Crystals that contain oxygen: minimum direct gap and effective electron mass

GPAW calculations with PBEsol supplied the minimum direct gap and effective electron mass of the 9 crystals that contain oxygen tabulated below. Relaxed structures served as input, obtained beforehand with r2SCAN.

| crystal | structure | minimum direct gap (eV) | electron mass (mₑ) |
|---|---|---|---|
| SrCaHf2O6 | Imm2 | 4.08 | 0.6 |
| CO2 | P6_222 | 6.41 | 1.2 |
| CaMg2CdO4 | Cm | 1.87 | 0.3 |
| TiSiO4 | P-3m1 | 3.28 | 1.2 |
| SrCaSn2O6 | Imm2 | 2.17 | 0.4 |
| AlInO3 | R-3 | 2.77 | 0.3 |
| ZnTeO4 | P2/c | 1.06 | 0.2 |
| BeTeO4 | I-4 | 3.35 | 0.6 |
| Mg2Zn3O5 | Imm2 | 1.37 | 0.2 |

Crystals with a larger effective electron mass tend to have a larger minimum direct gap as well. Compared with SrCaHf2O6, TiSiO4 has a larger effective electron mass, 1.2 mₑ against 0.6 mₑ. Even so, its minimum direct gap of 3.28 eV is smaller than that of SrCaHf2O6, 4.08 eV. CO2 shows the largest minimum direct gap in the table (6.41 eV), while ZnTeO4 shows the smallest (1.06 eV).

As with all calculations of this kind, the results do not show whether each crystal can be made, and some exist only on paper.